Listed here are 10 crystals of space group P-3m1 together with their birefringence and density, as calculated in Quantum ESPRESSO at the PBEsol level.

```
crystal   birefringence, extraordinary less ordinary index  density (g/cm³)
Li6NCl3                                              -0.02             1.94
Hf2CN4                                                0.38             8.28
Ca3SeS2                                              -0.01             3.13
Al2GaN3                                               0.00             5.29
Li6I3N                                                0.02             3.76
K2SnF6                                               -0.01             3.71
Ba3SeS2                                               0.00             4.66
Sr3SeS2                                               0.00             4.07
Sr2CaSe3                                              0.00             4.45
KAlMo2O8                                             -0.05             3.41
```

The density and the birefringence tend to go up and down together across the table. Li6I3N does not follow this pattern: its birefringence is higher than that of Al2GaN3 (0.02 against 0.00), yet its density is lower (3.76 g/cm³ against 5.29 g/cm³). Of the crystals listed, Hf2CN4 has the highest birefringence (0.38) and KAlMo2O8 the lowest (-0.05).